The table lists the electron affinity, surface energy and mean nearest-neighbour distance of 10 films that contain scandium. All values were calculated with PBE in VASP.

```
crystal,crystal structure,film,electron affinity (eV),surface energy (J/m²),mean nearest-neighbour distance (Å)
Sc2Si2O7(110),C2/m,5.1 Å,3.3,0.9,1.7184
ScInCu2O4(11-20),P-3m1,6.6 Å,4.1,0.8,1.8966
Sc2AlN3(001),C2/m,11.8 Å,2.8,1.9,2.0809
Sc4InN5(100),I4/m,7.2 Å,2.3,1.4,2.1188
Sc3AlInN5(010),Imm2,4.5 Å,2.5,0.9,2.1373
YSc4N5(010),Immm,4.6 Å,2.7,1.0,2.1550
Y2Sc3N5(010),Immm,9.4 Å,3.1,1.0,2.2424
ScInN2(010),Pmmn,6.9 Å,3.0,0.9,2.2582
YScN2(110),P4/mmm,14.2 Å,3.1,0.9,2.2727
ScCuS2(11-20),P3m1,5.6 Å,4.0,0.7,2.3153
```

The electron affinity tends to fall as the surface energy rises. Some crystals do not follow this. Y2Sc3N5(010) has a higher surface energy than Sc3AlInN5(010), at 1.0 J/m² against 0.9 J/m². Yet its electron affinity is larger, at 3.1 eV against 2.5 eV. The 7 crystals that contain nitrogen have a mean electron affinity of 2.8 eV. The others have a mean of 3.8 eV.